## Tabulated density of states near the Fermi level and volume per atom for crystals that contain yttrium

For 7 crystals that contain yttrium, the density of states near the Fermi level and volume per atom were computed with the unnamed plane-wave code using PBE+D3(BJ). The values are collected in the table below.

| crystal | DOS within 0.2 eV of the Fermi level (states/eV per atom) | volume per atom (Å³) |
|---|---|---|
| YNbSe4 (P-6m2) | 1.142 | 23.87 |
| YNbTe2Se2 (P-6m2) | 0.964 | 26.16 |
| YZrCl2 (R3m) | 0.915 | 24.60 |
| YTaTe2Se2 (P-6m2) | 0.909 | 26.19 |
| YVTe2Se2 (P-6m2) | 0.714 | 25.32 |
| YAsTe2Se2 (P-6m2) | 0.618 | 26.95 |
| YPTe2Se2 (P-6m2) | 0.432 | 26.18 |

The table shows a general tendency for the density of states near the Fermi level to decrease with increasing volume per atom, even if individual crystals depart from it. Counter to this trend, the volume per atom of YNbTe2Se2 (26.16 Å³) is larger than that of YZrCl2 (24.60 Å³), and yet the density of states near the Fermi level of YNbTe2Se2 (0.964 states/eV per atom) is higher than that of YZrCl2 (0.915 states/eV per atom). The series YVTe2Se2 0.714 states/eV per atom, YNbTe2Se2 0.964 states/eV per atom, YTaTe2Se2 0.909 states/eV per atom descends one group of the periodic table, yet the density of states near the Fermi level neither rises nor falls steadily along it. No crystal in the table exceeds YNbSe4 in density of states near the Fermi level (1.142 states/eV per atom), and none falls below YPTe2Se2 (0.432 states/eV per atom). Similar as they are in volume per atom (26.16 Å³ for YNbTe2Se2, 26.18 Å³ for YPTe2Se2), these two crystals are far apart in density of states near the Fermi level (0.964 states/eV per atom and 0.432 states/eV per atom).